### Table of band gaps for crystals that contain mercury

The band gaps given here for 13 crystals that contain mercury came from HSE12 calculations run in VASP. The structures used here had first been relaxed with r2SCAN. Mean atomic masses were taken from the formulas, not from the calculations.

| crystal | structure | band gap (eV) | mean atomic mass (u) |
|---|---|---|---|
| Cu2HgGeS4 | I-42m | 1.48 | 66.07 |
| Cu2HgGeTeS3 | Cm | 1.19 | 78.01 |
| Cu2HgSnS4 | I-42m | 1.07 | 71.83 |
| Cu2HgSnSeS3 | Cm | 0.97 | 77.69 |
| Cu2HgSnSe2S2 | Fmm2 | 0.86 | 83.56 |
| Cu2HgGeTe2S2 | Fmm2 | 0.74 | 89.95 |
| Cu2HgSnSe3S | Cm | 0.73 | 89.42 |
| Cu2HgGeTe3S | Cm | 0.64 | 101.90 |
| Cu2HgSnSe4 | I-42m | 0.60 | 95.28 |
| Cu2HgGeTe4 | I-42m | 0.59 | 113.84 |
| HgSe | wurtzite | 0.16 | 139.78 |
| ZnHg2Te3 | I2_12_12_1 | 0.00 | 141.56 |
| HgSe | rock salt | 0.00 | 139.78 |

Of the crystals in the table, 10 contain copper. Their mean band gap was 0.89 eV, against 0.05 eV for the others. Where the band gap was larger, the mean atomic mass was mostly lower. Cu2HgGeTeS3 and Cu2HgSnS4 did not fit this. The band gap of Cu2HgGeTeS3 was larger (1.19 eV against 1.07 eV), but its mean atomic mass, 78.01 u, was higher than the 71.83 u of Cu2HgSnS4.